## Calculated minimum optical phonon frequency, Debye temperature and refractive index of crystals that contain zirconium

For each of 10 crystals that contain zirconium, the table gives minimum optical phonon frequency, Debye temperature and refractive index. The values come from calculations with PBEsol, carried out in VASP.

| crystal | structure | min. optical phonon at Γ (cm⁻¹) | elastic Debye temperature (K) | long-wavelength refractive index |
|---|---|---|---|---|
| Cs2ZrBr6 | Fm-3m | 28 | 119 | 1.908 |
| Zr3HfO8 | P-4m2 | 45 | 481 | 2.341 |
| ZrGeO4 | I4_1/a | 160 | 595 | 2.223 |
| ZrSiGe4N8 | R3m | 143 | 663 | 2.749 |
| Zr3Ge3N8 | R-3m | 92 | 519 | 3.063 |
| ZrO2 | P4_2/nmc | 117 | 529 | 2.365 |
| Sr2ZrSnO6 | Fm-3m | −169 | 549 | 2.076 |
| BaLa2ZrO6 | P2_1/c | −59 | 349 | 2.155 |
| MgZrB2O6 | R-3 | 166 | 686 | 1.910 |
| Zr2SiGeO8 | I-4 | 159 | 637 | 2.181 |

Where the Debye temperature is higher, the minimum optical phonon frequency is mostly higher as well. Against the trend, Sr2ZrSnO6, although its Debye temperature (549 K) is higher than that of Zr3HfO8 (481 K), has a minimum optical phonon frequency of −169 cm⁻¹, which is lower than the 45 cm⁻¹ of Zr3HfO8. Likewise, ZrSiGe4N8 has a higher Debye temperature than ZrGeO4 (663 K and 595 K), but a lower minimum optical phonon frequency (143 cm⁻¹ and 160 cm⁻¹). Across the table, the minimum optical phonon frequency ranges from −169 cm⁻¹ for Sr2ZrSnO6 to 166 cm⁻¹ for MgZrB2O6. Where a frequency in the table is negative, the mode is imaginary. This indicates that the structure, as given, is not stable. Whether each of these crystals can be synthesized is not established by these calculations, and some are known only as hypothetical structures.